Volume per atom, longitudinal speed of sound and Grüneisen parameter, crystals of space group Pm-3m that contain selenium

Volume per atom, longitudinal speed of sound and Grüneisen parameter were calculated for 10 crystals of space group Pm-3m that contain selenium with PET-OMAD-S in UPET and are collected below.

```
crystal,volume per atom (Å³),longitudinal speed of sound (km/s),Grüneisen parameter at 300 K
Y4Se3S,22.29,4.6,2.64
SrPb3Se4,28.79,3.2,2.09
La3YSe4,26.27,3.7,2.05
Ba4Te3Se,40.35,3.2,1.75
Ba4TeSe3,37.11,3.5,1.59
SrCa3Se4,26.48,4.7,1.59
Ca3PbSe4,26.22,4.2,1.57
Ca4SeS3,23.06,6.0,1.56
K8Se3S,35.72,3.6,1.51
Sc4Se3S,19.03,5.6,1.31
```

In most rows a higher longitudinal speed of sound goes with a smaller volume per atom. Exception: SrCa3Se4 has the higher longitudinal speed of sound (4.7 km/s vs 4.2 km/s for Ca3PbSe4), but its volume per atom is larger (26.48 Å³ vs 26.22 Å³). Crystals that contain sulfur: 4, mean longitudinal speed of sound 5.0 km/s. All others: mean 3.8 km/s.